The work function and density of states near the Fermi level of films that contain oxygen

Collected here are the work function and density of states near the Fermi level of 16 films that contain oxygen, as obtained from PBE calculations in CP2K. Relaxed structures were taken from a prior step with PBEsol.

| crystal | crystal structure | film | work function (eV) | DOS within 0.2 eV of the Fermi level (states/eV per atom) |
|---|---|---|---|---|
| CoNiO2(11-20) | R-3m | 4.2 Å | 4.479 | 0.98 |
| RhO2(100) | rutile | 8.9 Å | 6.397 | 0.86 |
| NbRuO4(100) | Cmmm | 9.7 Å | 4.880 | 0.79 |
| TiOF(0001) | R-3m | 5.8 Å | 4.186 | 0.69 |
| LaO(110) | rock salt | 5.4 Å | 2.363 | 0.68 |
| RhIrO4(010) | Cmmm | 9.5 Å | 6.150 | 0.67 |
| RhWS2O2(010) | Cmmm | 8.0 Å | 5.392 | 0.63 |
| HfWO4(101) | P4/mmm | 11.4 Å | 3.803 | 0.58 |
| HfTiW2O8(010) | Cmmm | 6.9 Å | 5.107 | 0.55 |
| CoPdO2(11-20) | R-3m | 7.0 Å | 4.387 | 0.53 |
| LiOsO3(11-20) | R-3c | 10.2 Å | 5.298 | 0.44 |
| TaNbW2O8(010) | Cmm2 | 10.5 Å | 4.397 | 0.41 |
| TaWO4(110) | I4_1md | 4.9 Å | 4.591 | 0.37 |
| W2CO(11-20) | P3m1 | 8.8 Å | 4.650 | 0.34 |
| LiNb2O5(010) | Pmmn | 18.2 Å | 3.232 | 0.16 |
| Ti3SO5(110) | – | 10 Å, S at the surface | 5.746 | 0.15 |

As far as this table shows, the density of states near the Fermi level cannot be told from the work function. CoNiO2(11-20) and TaNbW2O8(010) have nearly the same work function, 4.479 eV and 4.397 eV, but clearly different density of states near the Fermi level, 0.98 states/eV per atom and 0.41 states/eV per atom. The 3 crystals that contain rhodium have a mean work function of 5.980 eV, the others one of 4.394 eV.